## Crystals of space group P3m1 compared by mean nearest-neighbour distance and density

For 15 crystals of space group P3m1, the mean nearest-neighbour distance and density were computed at the PBEsol level with SIESTA. The table gives the results. Mean atomic masses are taken from the formulas and do not depend on the calculations.

| crystal | mean nearest-neighbour distance (Å) | density (g/cm³) | mean atomic mass (u) |
|---|---|---|---|
| InBAsN | 1.852 | 5.921 | 53.64 |
| TiWN | 2.079 | 11.351 | 81.90 |
| AlB2AsP2 | 2.084 | 3.463 | 30.91 |
| NbCrCN | 2.087 | 7.445 | 42.73 |
| Zr2TiPb3O9 | 2.096 | 8.032 | 66.39 |
| Al3In3P2N4 | 2.106 | 4.602 | 45.28 |
| Mg3Zn2CdS6 | 2.406 | 3.172 | 42.37 |
| Ge5Sn | 2.508 | 5.247 | 80.31 |
| Al3Sb2P | 2.537 | 3.717 | 59.24 |
| In2AsP | 2.593 | 5.113 | 83.88 |
| Cu4Ag2AuSn | 2.593 | 10.662 | 98.20 |
| Zn5CuTe6 | 2.627 | 5.681 | 96.34 |
| InNiAuPd | 2.646 | 12.467 | 119.23 |
| MgZn2Te3 | 2.676 | 4.896 | 89.64 |
| HgCdTe2 | 2.821 | 6.810 | 142.05 |

No crystal in the table exceeds the mean nearest-neighbour distance of HgCdTe2, and none falls below that of InBAsN. Crystals with a higher mean atomic mass mostly have a larger mean nearest-neighbour distance as well. An exception appears between TiWN (mean atomic mass 81.90 u, mean nearest-neighbour distance 2.079 Å) and Mg3Zn2CdS6 (mean atomic mass 42.37 u, mean nearest-neighbour distance 2.406 Å). The mean atomic mass is higher for TiWN, but its mean nearest-neighbour distance is smaller.